I ran PBEsol calculations in VASP for 7 crystals that contain nitrogen. The table gives their c-axis Drude plasma energy, basal-plane product of resistivity and mean free path and minimum optical phonon frequency.

```
crystal  structure  c-axis Drude plasma energy (eV)  basal-plane product of resistivity and mean free path (×10⁻¹⁶ Ω m²)  min. optical phonon at Γ (cm⁻¹)
Ta2MoN3      P-6m2                            3.225                                                               10.839                              121
ScHfN2        R-3m                            6.896                                                               10.379                              188
NbW2CN2      P-6m2                            4.482                                                               12.100                              142
Zr3C2N      I4/mmm                            5.238                                                               13.812                              185
Nb2AlN        R-3m                            2.152                                                               10.919                              102
WN         WC type                            8.953                                                                5.421                              481
TaMoN2       P-6m2                            5.645                                                                9.085                              159
```

WN has the highest minimum optical phonon frequency in the table, at 481 cm⁻¹. Nb2AlN has the lowest, at 102 cm⁻¹. Crystals with a higher minimum optical phonon frequency mostly have a higher c-axis Drude plasma energy as well. It is a tendency, not a strict rule. Zr3C2N and TaMoN2 go against this. Zr3C2N has the higher minimum optical phonon frequency, 185 cm⁻¹ against 159 cm⁻¹. Yet its c-axis Drude plasma energy is lower, 5.238 eV against 5.645 eV.